**Calculated defect formation energy, outward shift of the neighbours, maximum shift of a host atom and density of states near the Fermi level of point defects in crystals that contain ruthenium**

Here we look at 9 point defects in crystals that contain ruthenium. Their defect formation energy, outward shift of the neighbours, maximum shift of a host atom and density of states near the Fermi level were calculated in VASP with PBE, and the table below shows the results.

| crystal | crystal structure | defect | defect formation energy (eV) | mean outward shift of neighbours (Å) | max. shift of a host atom (Å) | DOS within 0.4 eV of the Fermi level (states/eV per atom) |
|---|---|---|---|---|---|---|
| TiIr2RuO8 | Cmm2 | Ir vacancy (site 2 of 2), cell of 23 atoms | 2.5 | 0.16 | 0.3 | 0.58 |
| Ru5Si3 | Pbam | Ru vacancy (next to 8 Ru and 6 Si), cell of 31 atoms | 1.3 | -0.01 | 0.2 | 0.74 |
| CoRu2Mo | P4/mmm | Mo vacancy, cell of 31 atoms | 3.0 | -0.02 | 0.0 | 1.09 |
| TiRuO4 | P-42_1m | O vacancy (next to 2 Ru and 1 Ti), cell of 23 atoms | 3.6 | 0.21 | 0.3 | 0.51 |
| RuMoP | P-62m | Ru-on-Mo antisite, cell of 27 atoms | 0.0 | 0.00 | 0.0 | 0.66 |
| TiNbRu2 | P4/mmm | Ti vacancy, cell of 31 atoms | 2.4 | 0.02 | 0.1 | 0.61 |
| RuBiO3 | R3c | Bi-on-Ru antisite, cell of 30 atoms | 0.1 | 0.19 | 0.4 | 0.47 |
| NiRuSi4 | P4/mmm | Si-on-Ni antisite, cell of 24 atoms | 1.8 | 0.12 | 0.1 | 0.28 |
| NbRu3O8 | Cmmm | Ru vacancy (site 1 of 2), cell of 23 atoms | 2.5 | 0.17 | 0.3 | 0.57 |

- As a rule, though not without exceptions, the crystals whose density of states near the Fermi level is higher are those whose outward shift of the neighbours is smaller.
- You can see an exception in the O vacancy in TiRuO4 and the Si-on-Ni antisite in NiRuSi4: the O vacancy in TiRuO4 has the higher density of states near the Fermi level of the two, 0.51 states/eV per atom compared with 0.28 states/eV per atom, and still its outward shift of the neighbours (0.21 Å) is larger than that of the Si-on-Ni antisite in NiRuSi4 (0.12 Å).
- Of all the crystals here, the Mo vacancy in CoRu2Mo has the highest density of states near the Fermi level (1.09 states/eV per atom), while the Si-on-Ni antisite in NiRuSi4 has the lowest (0.28 states/eV per atom).

In what follows the defects are neutral, and the energies assume that atoms are exchanged with the pure elements.